For 19 crystals that contain nickel, the density of states near the Fermi level and Fermi velocity were computed with PBEsol using FLEUR MaX-R8.1, and the results are collected in the following table. The column of mean atomic mass is given for reference and follows from the formula alone.

| crystal | structure | DOS within 0.2 eV of the Fermi level (states/eV per atom) | mean Fermi velocity (×10⁵ m/s) | mean atomic mass (u) |
|---|---|---|---|---|
| NiCuSb2 | P-3m1 | 0.4 | 7.353 | 91.44 |
| Al2Ni | P-3m1 | 0.4 | 5.963 | 37.55 |
| NbNi3 | I4/mmm | 0.4 | 4.042 | 67.25 |
| TaNi2 | I4/mmm | 0.4 | 4.201 | 99.45 |
| Li2InNi | F-43m | 0.5 | 6.788 | 46.85 |
| ZrNiSi2 | P4/mmm | 0.5 | 4.790 | 51.52 |
| NbNi | WC type | 0.8 | 4.034 | 75.80 |
| FeNi2 | I4/mmm | 0.8 | 3.574 | 57.74 |
| NiCu | WC type | 0.9 | 3.421 | 61.12 |
| Fe2NiPt | Pmm2 | 0.9 | 2.951 | 91.37 |
| Ni2PCl | P3m1 | 0.9 | 1.401 | 45.95 |
| NiS | zinc blende | 1.0 | 5.311 | 45.38 |
| Ni2PI | P3m1 | 1.0 | 2.578 | 68.81 |
| FeNi3 | Pmmm | 1.0 | 2.737 | 57.98 |
| CoNi2W | F-43m | 1.1 | 2.016 | 90.04 |
| TaGa2Ni | I4/mmm | 1.2 | 2.249 | 94.77 |
| NiPtRu2 | P-6m2 | 1.3 | 3.103 | 113.98 |
| Co2NiGe | Heusler | 1.3 | 2.264 | 62.30 |
| NiIr3 | P-6m2 | 1.4 | 3.426 | 158.84 |

The Fermi velocities range from 1.401 ×10⁵ m/s for Ni2PCl to 7.353 ×10⁵ m/s for NiCuSb2. The Fermi velocities roughly run against the densities of states near the Fermi level, with the lower Fermi velocities found mostly among the crystals of higher density of states near the Fermi level. A counterexample is NiIr3, whose density of states near the Fermi level (1.4 states/eV per atom) is higher than that of Ni2PCl (0.9 states/eV per atom) but whose Fermi velocity (3.426 ×10⁵ m/s) is higher than the value for Ni2PCl (1.401 ×10⁵ m/s).